# Point defects in crystals that contain yttrium, calculated change in volume per atom, maximum gap near the Fermi level and distance to the site's neighbours

For 7 point defects in crystals that contain yttrium, unnamed-code calculations at the LDA level give the change in volume per atom, maximum gap near the Fermi level and distance to the site's neighbours shown below.

```json
[
  {"crystal": "Y2O3", "crystal structure": "R-3c", "defect": "As-doped, cell of 30 atoms", "change in volume (%)": 6.4, "max. gap near the Fermi level (eV)": 1.86, "mean distance to neighbours (Å)": 2.9367},
  {"crystal": "YSc2In2N5", "crystal structure": "Imm2", "defect": "O-doped, cell of 30 atoms", "change in volume (%)": 0.0, "max. gap near the Fermi level (eV)": 0.99, "mean distance to neighbours (Å)": 2.3210},
  {"crystal": "YTaO4", "crystal structure": "C2/c", "defect": "Mg-doped, cell of 24 atoms", "change in volume (%)": -2.0, "max. gap near the Fermi level (eV)": 3.99, "mean distance to neighbours (Å)": 2.3001},
  {"crystal": "LaYAl2O6", "crystal structure": "R32", "defect": "Pb-doped, cell of 40 atoms", "change in volume (%)": 5.9, "max. gap near the Fermi level (eV)": 2.20, "mean distance to neighbours (Å)": 2.1993},
  {"crystal": "LaYO3", "crystal structure": "P-3m1", "defect": "Hf-doped, cell of 30 atoms", "change in volume (%)": -2.8, "max. gap near the Fermi level (eV)": 3.75, "mean distance to neighbours (Å)": 2.1981},
  {"crystal": "YScAl2O6", "crystal structure": "R3", "defect": "Ge-doped, cell of 40 atoms", "change in volume (%)": 0.0, "max. gap near the Fermi level (eV)": 2.70, "mean distance to neighbours (Å)": 2.0928},
  {"crystal": "LaYNb2O8", "crystal structure": "C2", "defect": "Mo-doped, cell of 24 atoms", "change in volume (%)": -0.2, "max. gap near the Fermi level (eV)": 2.74, "mean distance to neighbours (Å)": 1.8592}
]
```

A larger change in volume per atom tends to go with a smaller maximum gap near the Fermi level. Against this tendency, the change in volume per atom of Pb-doped LaYAl2O6 exceeds that of O-doped YSc2In2N5 (5.9 % against 0.0 %), while its maximum gap near the Fermi level is larger: 2.20 eV against 0.99 eV. Change in volume per atom ranges from −2.8 % for Hf-doped LaYO3 to 6.4 % for As-doped Y2O3.